We report calculated longitudinal speed of sound and lattice parameter a for 11 crystals of space group P1. Calculations used PBE in the unnamed plane-wave code.

| crystal | longitudinal speed of sound (km/s) | a (Å) |
|---|---|---|
| Y2Al2GaInN6 | 6.69 | 5.348 |
| Zn4SiGe3N8 | 6.94 | 5.469 |
| Ca2Al7GaO14 | 7.49 | 5.514 |
| NbVZnCdO7 | 5.04 | 5.364 |
| Ga7Sb3As2P2 | 4.60 | 7.179 |
| Li2CuWMoO8 | 4.80 | 5.104 |
| Al2In4SbAs3P2 | 4.48 | 6.972 |
| Ga4Te5S | 2.86 | 7.263 |
| Al5InSbAs3P2 | 5.50 | 6.734 |
| Ga7Sb3As3P | 4.38 | 7.225 |
| Al2In4As5P | 4.53 | 7.322 |

The data show a general trend of lattice parameter a falling with increasing longitudinal speed of sound. For Ca2Al7GaO14 and Li2CuWMoO8 the trend does not hold: Ca2Al7GaO14 has the higher longitudinal speed of sound (7.49 km/s, 4.80 km/s for Li2CuWMoO8), and its lattice parameter a of 5.514 Å is larger than the 5.104 Å of Li2CuWMoO8. Among the listed crystals, longitudinal speed of sound is highest for Ca2Al7GaO14 (7.49 km/s) and lowest for Ga4Te5S (2.86 km/s).